## Computed maximum shift of a host atom and defect formation energy for a set of point defects in crystals that contain sulfur

Listed below are 6 point defects in crystals that contain sulfur together with their maximum shift of a host atom and defect formation energy, as calculated with MACE-MPA-0 in MACE 0.3.16.

```
crystal	crystal structure	defect	max. shift of a host atom (Å)	defect formation energy (eV)
Sn4Te2SeS	P2/m	S-on-Te antisite (site 1 of 2), −1.5% biaxial strain in the (001) plane, cell of 32 atoms	0.159	-0.1
Na2S	Pnma	Na vacancy (3-fold site), cell of 23 atoms	0.230	0.4
Al4SiGeS10	Pmn2_1	S interstitial, cell of 33 atoms	0.683	0.6
ScS	rock salt	C interstitial, cell of 33 atoms	0.969	3.0
Cu2HgSnS4	I-42m	Sn vacancy, cell of 31 atoms	0.297	3.2
MgZn3S4	P3m1	S vacancy (site 1 of 4), cell of 31 atoms	0.702	3.8
```

The defect formation energy and the maximum shift of a host atom broadly go together: where the defect formation energy is higher, the maximum shift of a host atom is usually larger as well. A counterexample is provided by the Sn vacancy in Cu2HgSnS4 and the S interstitial in Al4SiGeS10. With a defect formation energy of 3.2 eV, the Sn vacancy in Cu2HgSnS4 lies above the S interstitial in Al4SiGeS10 at 0.6 eV, but its maximum shift of a host atom, at 0.297 Å, is smaller than the 0.683 Å found for the S interstitial in Al4SiGeS10. In this set, no crystal exceeds the S vacancy in MgZn3S4 in defect formation energy (3.8 eV), and none falls below the S-on-Te antisite in Sn4Te2SeS (-0.1 eV).

The energies listed are for neutral defects, where atoms are exchanged with the pure elements.